Crystals of three elements and their band gaps

The table below holds 8 crystals of three elements. Its columns give the band gaps. The values come from calculations with B3PW91 in PySCF 2.15.1. Before these calculations, all structures had been relaxed with r2SCAN. Unlike the other columns, the mean atomic mass is not computed. It is taken from the formula.

| crystal | mean atomic mass (u) | band gap (eV) |
|---|---|---|
| TiGeO4 (F-43m) | 30.75 | 6.3 |
| Si2GeSn (Pmm2) | 61.88 | 1.1 |
| Si5GeSn2 (Pm) | 56.31 | 1.0 |
| In4As3P (Amm2) | 89.38 | 0.8 |
| Ga4SbAs3 (P3m1) | 78.18 | 0.5 |
| Ba3GeO (Pm-3m) | 100.12 | 0.0 |
| Ba3SnO (Pm-3m) | 109.34 | 0.0 |
| Ba3PbO (Pm-3m) | 127.04 | 0.0 |

A larger band gap usually means a lower mean atomic mass in this table. The link is a tendency, not an exact one. Si2GeSn and Si5GeSn2 do not fit the tendency. Si2GeSn has a larger band gap (1.1 eV, against 1.0 eV for Si5GeSn2). Its mean atomic mass is higher all the same (61.88 u, against 56.31 u).